## Computed electron affinity and minimum direct gap for a set of films with (001) faces

For 8 films with (001) faces, the electron affinity and minimum direct gap given below were obtained from PBEsol calculations performed with the unnamed plane-wave code.

```
crystal        crystal structure                    film  electron affinity (eV)  minimum direct gap (eV)
LaScO3(001)                 Pnma                  11.3 Å                     1.9                    3.643
KAgSiO3(001)                C2/c                   5.0 Å                     1.9                    2.664
TiO2(001)               P4_2/mnm                   8.8 Å                     3.9                    2.534
GaBiO3(001)                 Pcca                  19.8 Å                     3.0                    1.899
LaBiO4(001)                 C2/c                   4.1 Å                     4.7                    1.355
WPbS4(001)                I4_1/a                  15.5 Å                     5.3                    0.925
PbSe(001)                      –  9 Å, Pb at the surface                     3.8                    0.680
Sn2PbSe3(001)                  –  9 Å, Sn at the surface                     4.1                    0.261
```

Separating the 3 crystals that contain lead from the others gives mean values of the electron affinity of 4.4 eV and 3.1 eV, respectively. As a rule, though not without exceptions, crystals whose electron affinity is larger have a smaller minimum direct gap. One departure from the trend involves LaBiO4(001) and PbSe(001): LaBiO4(001) has the larger electron affinity of the two (4.7 eV versus 3.8 eV) but the larger minimum direct gap (1.355 eV versus 0.680 eV). A further exception is found for WPbS4(001) and Sn2PbSe3(001). Although WPbS4(001) has the larger electron affinity (5.3 eV against 4.1 eV), its minimum direct gap is larger than that of Sn2PbSe3(001) (0.925 eV against 0.261 eV).